With the unnamed code, the work function and mean nearest-neighbour distance were computed at the PBEsol level for 9 films that contain tantalum, which are collected in the following table.

| crystal | crystal structure | film | work function (eV) | mean nearest-neighbour distance (Å) |
|---|---|---|---|---|
| Ta3Nb2C5(110) | – | 8 Å, Nb at the surface | 3.855 | 2.139 |
| TaC(110) | rock salt | 4.7 Å | 4.272 | 2.168 |
| TaNbC2(10-10) | P-3m1 | 13.5 Å | 4.661 | 2.208 |
| Ta2Ni3(110) | P4/nmm | 4.4 Å | 4.646 | 2.409 |
| TaNbP2(100) | Imm2 | 8.3 Å | 4.667 | 2.458 |
| TaWMo(100) | – | 8 Å, Mo at the surface | 4.168 | 2.603 |
| TaAl2WSi2(010) | – | 8 Å, Al at the surface | 3.293 | 2.622 |
| TaW6(001) | C2/m | 21.1 Å | 4.152 | 2.691 |
| Ta3NbW5(100) | – | 10 Å, Ta at the surface | 4.271 | 2.693 |

No clear relation between the mean nearest-neighbour distance and the work function is seen in this table. A similar mean nearest-neighbour distance does not imply a similar work function, as seen for TaWMo(100) (2.603 Å, 4.168 eV) and TaAl2WSi2(010) (2.622 Å, 3.293 eV).